## The effective hole mass and band gap of crystals that contain sulfur

For this part of the work we calculated the effective hole mass and band gap of 11 crystals that contain sulfur, using PBE as implemented in CP2K 2026.2, and the results are collected in the table below. Before these calculations, the crystal structures had been relaxed with rev-vdW-DF2.

| crystal | hole mass (mₑ) | band gap (eV) |
|---|---|---|
| WMo3Se4S4 (Pm) | 0.9 | 0.774 |
| HgWSO6 (P-42_1m) | 3.2 | 1.647 |
| TiPtS4 (P2/m) | 0.5 | 0.404 |
| Hf2Se3S (Cm) | 0.3 | 0.573 |
| WMo3Te4S4 (Pm) | 1.2 | 0.551 |
| HfSnSeS3 (P3m1) | 0.3 | 0.504 |
| Sn2S3 (Pnma) | 0.7 | 0.446 |
| SrGeS2 (Pmc2_1) | 0.5 | 0.853 |
| W3MoTeSe2S5 (Pm) | 0.9 | 0.856 |
| CrSBr (Pmmn) | 0.6 | 0.395 |
| LuSBr (Pmmn) | 0.5 | 2.746 |

No consistent trend links the effective hole mass to the band gap across these crystals. For the rest of the table the mean effective hole mass is 0.5 mₑ, whereas for the 4 crystals that contain tungsten it is 1.6 mₑ.